This table gives volume per atom, formation energy and maximum zone-centre phonon frequency without LO shift for 11 crystals that contain tungsten, all values calculated with SevenNet-0 in SevenNet.

| crystal | structure | volume per atom (Å³) | formation energy (eV/atom) | max. phonon at Γ, no LO shift (cm⁻¹) |
|---|---|---|---|---|
| AlWB3 | Cm | 10.291 | -0.229 | 700.4 |
| RuW2MoC4 | Pmm2 | 10.469 | 0.136 | 676.1 |
| TaWCN | P-6m2 | 11.004 | -0.340 | 604.3 |
| TaWCN | R3m | 11.020 | -0.364 | 583.9 |
| W4N3 | I4/mmm | 11.287 | -0.116 | 457.2 |
| WMoSiN | Pmm2 | 13.205 | -0.275 | 415.8 |
| WS3 | ReO3 type | 25.305 | 0.083 | 288.0 |
| PtWGe | P-62m | 15.679 | 0.006 | 247.0 |
| RuW | WC type | 15.119 | -0.008 | 173.6 |
| W5Mo3 | P2 | 16.152 | -0.018 | 162.5 |
| RuWMo2 | Heusler | 15.546 | -0.023 | 112.0 |

Among these crystals the maximum zone-centre phonon frequency without LO shift is highest for AlWB3 (700.4 cm⁻¹) and lowest for RuWMo2 (112.0 cm⁻¹). The volume per atom broadly runs against the maximum zone-centre phonon frequency without LO shift: crystals whose maximum zone-centre phonon frequency without LO shift is higher mostly have a smaller volume per atom. The tendency does not hold for WS3 and RuWMo2: the maximum zone-centre phonon frequency without LO shift of WS3 is higher (288.0 cm⁻¹ against 112.0 cm⁻¹), while its volume per atom is larger (25.305 Å³ against 15.546 Å³). The 3 crystals that contain carbon have a mean maximum zone-centre phonon frequency without LO shift of 621.4 cm⁻¹, the others one of 319.6 cm⁻¹.